The table lists the maximum atomic spin moment and maximum gap near the Fermi level of 6 point defects in crystals that contain nitrogen, calculated with PBE+D4 in CP2K. Geometries were taken from a preceding PBEsol relaxation.

| crystal | crystal structure | defect | max. spin moment of an atom (μB) | max. gap near the Fermi level (eV) |
|---|---|---|---|---|
| Si3C3N8 | Pm | N vacancy (site 4 of 8), cell of 41 atoms | 0.47 | 0.402 |
| ZnSiN2 | R3m | 7.14% C, −1.2% biaxial strain in the (0001) plane | 0.38 | 0.465 |
| Si3N4 | P31c | N vacancy (site 1 of 4), cell of 27 atoms | 0.49 | 1.463 |
| GaAlN2 | P3m1 | Al vacancy, cell of 35 atoms | 0.73 | 2.017 |
| MgSiN2 | I-42d | Si vacancy, cell of 31 atoms | 0.86 | 2.077 |
| AlN | wurtzite | C-doped, +0.75% biaxial strain in the (0001) plane, cell of 36 atoms | 0.58 | 3.506 |

The data show a general trend of maximum atomic spin moment rising with maximum gap near the Fermi level. For ZnSiN2 with 7.14% C and the N vacancy in Si3C3N8 the trend does not hold: ZnSiN2 with 7.14% C has the larger maximum gap near the Fermi level (0.465 eV, 0.402 eV for the N vacancy in Si3C3N8), and its maximum atomic spin moment of 0.38 μB is smaller than the 0.47 μB of the N vacancy in Si3C3N8. The largest maximum atomic spin moment is found for the Si vacancy in MgSiN2, the smallest maximum atomic spin moment for ZnSiN2 with 7.14% C.